Computed defect formation energy, outward shift of the neighbours and maximum shift of a host atom of selected point defects in crystals that contain aluminium

The table below gives the defect formation energy, outward shift of the neighbours and maximum shift of a host atom of 9 point defects in crystals that contain aluminium, calculated with PBEsol in VASP 6.6.1.

```json
[
  {"crystal": "VAlC2", "crystal structure": "R3m", "defect": "V vacancy, cell of 27 atoms", "defect formation energy (eV)": 8.2, "mean outward shift of neighbours (Å)": 0.36, "max. shift of a host atom (Å)": 0.73},
  {"crystal": "Al2GaInSb4", "crystal structure": "Pm", "defect": "Sb-on-Ga antisite, cell of 32 atoms", "defect formation energy (eV)": 1.5, "mean outward shift of neighbours (Å)": 0.27, "max. shift of a host atom (Å)": 0.45},
  {"crystal": "AlGa5PN5", "crystal structure": "R3", "defect": "N vacancy (site 1 of 3), cell of 23 atoms", "defect formation energy (eV)": 3.0, "mean outward shift of neighbours (Å)": 0.00, "max. shift of a host atom (Å)": 0.35},
  {"crystal": "Al2PtRh", "crystal structure": "P4/mmm", "defect": "Pt vacancy, −2.25% biaxial strain in the (001) plane, cell of 31 atoms", "defect formation energy (eV)": 1.1, "mean outward shift of neighbours (Å)": -0.08, "max. shift of a host atom (Å)": 0.08},
  {"crystal": "GaAlN2", "crystal structure": "P3m1", "defect": "Al-on-Ga antisite, cell of 36 atoms", "defect formation energy (eV)": -1.8, "mean outward shift of neighbours (Å)": -0.04, "max. shift of a host atom (Å)": 0.05},
  {"crystal": "AlGa2N3", "crystal structure": "Cmc2_1", "defect": "Ga-on-Al antisite, cell of 24 atoms", "defect formation energy (eV)": 1.8, "mean outward shift of neighbours (Å)": 0.04, "max. shift of a host atom (Å)": 0.05},
  {"crystal": "Al2CoRh", "crystal structure": "P4/mmm", "defect": "Rh-on-Co antisite, cell of 32 atoms", "defect formation energy (eV)": -0.8, "mean outward shift of neighbours (Å)": 0.04, "max. shift of a host atom (Å)": 0.04},
  {"crystal": "Ti2AlMo", "crystal structure": "Heusler", "defect": "Al-on-Mo antisite, cell of 32 atoms", "defect formation energy (eV)": -0.8, "mean outward shift of neighbours (Å)": 0.03, "max. shift of a host atom (Å)": 0.04},
  {"crystal": "TiTaAl3Co3", "crystal structure": "P-4m2", "defect": "Ti-on-Ta antisite, cell of 32 atoms", "defect formation energy (eV)": -0.8, "mean outward shift of neighbours (Å)": -0.02, "max. shift of a host atom (Å)": 0.03}
]
```

At 0.73 Å, the maximum shift of a host atom of the V vacancy in VAlC2 is the largest in the set. At the other end is the Ti-on-Ta antisite in TiTaAl3Co3, with 0.03 Å. On the whole, the maximum shift of a host atom and the defect formation energy rise together: a larger maximum shift of a host atom mostly goes with a higher defect formation energy. The trend does not hold for the Al-on-Ga antisite in GaAlN2 and the Rh-on-Co antisite in Al2CoRh. Although the Al-on-Ga antisite in GaAlN2 has a larger maximum shift of a host atom (0.05 Å versus 0.04 Å), its defect formation energy is lower, at -1.8 eV compared with -0.8 eV. The defects here carry no charge, and the energies assume exchange of atoms with the pure elements.